### Films with (001) faces: net spin moment per atom, density of states near the Fermi level and mean nearest-neighbour distance

For 8 films with (001) faces, the net spin moment per atom, density of states near the Fermi level and mean nearest-neighbour distance were calculated with PBE, using Quantum ESPRESSO 7.5, and are given below.

```
crystal        crystal structure                    film  net moment per atom (μB)  DOS within 0.2 eV of the Fermi level (states/eV per atom)  mean nearest-neighbour distance (Å)
Ni3Pd2(001)                 Immm                   6.8 Å                       0.6                                                        1.7                                 2.49
Co(001)                      fcc                  15.8 Å                       1.7                                                        1.2                                 2.47
Fe3Ni2(001)                 Immm                   6.7 Å                       1.9                                                        1.0                                 2.44
Mn3CrB4(001)                   –  8 Å, Cr at the surface                       0.6                                                        0.7                                 1.94
MnSi(001)                  P2_13                   6.8 Å                       0.9                                                        0.6                                 2.35
Ba2RuO4(001)              I4/mmm                   6.8 Å                       0.3                                                        0.5                                 2.25
VO2(001)                  rutile                   7.1 Å                       0.2                                                        0.5                                 1.83
Ti2V3O10(001)                  –  7 Å, Ti at the surface                       0.2                                                        0.4                                 1.85
```

Although Ni3Pd2(001) and Co(001) were almost equal in mean nearest-neighbour distance (2.49 Å and 2.47 Å), their net spin moment per atom was not: 0.6 μB for Ni3Pd2(001) and 1.7 μB for Co(001). Crystals with a larger mean nearest-neighbour distance mostly had a larger net spin moment per atom as well. The tendency did not hold for Ni3Pd2(001) and Fe3Ni2(001). Ni3Pd2(001) had a mean nearest-neighbour distance of 2.49 Å and a net spin moment per atom of 0.6 μB, while Fe3Ni2(001) had 2.44 Å and 1.9 μB, so the larger mean nearest-neighbour distance came with the smaller net spin moment per atom.